Using VASP 6.6.1, the formation energy, band gap and volume per atom of the 10 crystals of space group P4/mmm that contain bromine collected in this table were computed with PBEsol.

\begin{tabular}{lrrr}
\hline
crystal & formation energy (eV/atom) & band gap (eV) & volume per atom (Å³) \\
\hline
Cs2CuSbBr6 & -1.13 & 0.00 & 32.3 \\
Cs2CuAsBr6 & -1.09 & 0.00 & 29.7 \\
Ga2PBr & 0.06 & 0.00 & 19.5 \\
NaAgBr2 & -1.02 & 0.81 & 24.0 \\
CsKPb2Br6 & -1.34 & 1.45 & 40.5 \\
CsNaPb2Br6 & -1.24 & 1.47 & 40.2 \\
CsLiPb2Br6 & -1.17 & 1.50 & 40.1 \\
CsBr2Cl & -1.14 & 1.69 & 46.0 \\
Cs2MgPbBr6 & -1.56 & 1.83 & 35.8 \\
Cs3NaIBrCl2 & -1.74 & 3.57 & 43.5 \\
\hline
\end{tabular}

- Crystals with a larger volume per atom tend to have a lower formation energy.
- An exception is CsBr2Cl: its volume per atom (46.0 Å³) is larger than that of Cs2MgPbBr6 (35.8 Å³), yet its formation energy, −1.14 eV/atom, is higher than that of Cs2MgPbBr6 (−1.56 eV/atom).
- Among these crystals, CsBr2Cl has the largest volume per atom, 46.0 Å³, and Ga2PBr the smallest volume per atom, 19.5 Å³.
- In CsLiPb2Br6 40.1 Å³, CsNaPb2Br6 40.2 Å³, CsKPb2Br6 40.5 Å³, only one element changes, moving down its group, and the volume per atom goes up with each step.

Compared with measurement, band gaps from PBEsol are usually too small.